# Table of density and volume per atom for crystals of the NiAs type

The values in this table are density and volume per atom for 7 crystals of the NiAs type, calculated in the unnamed code at the r2SCAN+rVV10 level. The average atomic mass is just a consequence of the composition, so it is not an output of the calculations.

```
crystal	density (g/cm³)	mean atomic mass (u)	volume per atom (Å³)
CoS	6.19	45.5	12.21
ZrC	6.61	51.6	12.97
NbN	8.38	53.5	10.60
TiGe	5.64	60.2	17.75
TiSe	6.21	63.4	16.96
NiSn	8.77	88.7	16.80
LaI	6.73	132.9	32.79
```

The largest volume per atom in the table belongs to LaI (32.79 Å³), and the smallest to NbN (10.60 Å³). The volume per atom and the mean atomic mass broadly move together here. A larger volume per atom usually means a higher mean atomic mass, though not in every case. TiGe goes against this. Its volume per atom is larger than that of NiSn (17.75 Å³ against 16.80 Å³), yet its mean atomic mass is lower (60.2 u against 88.7 u).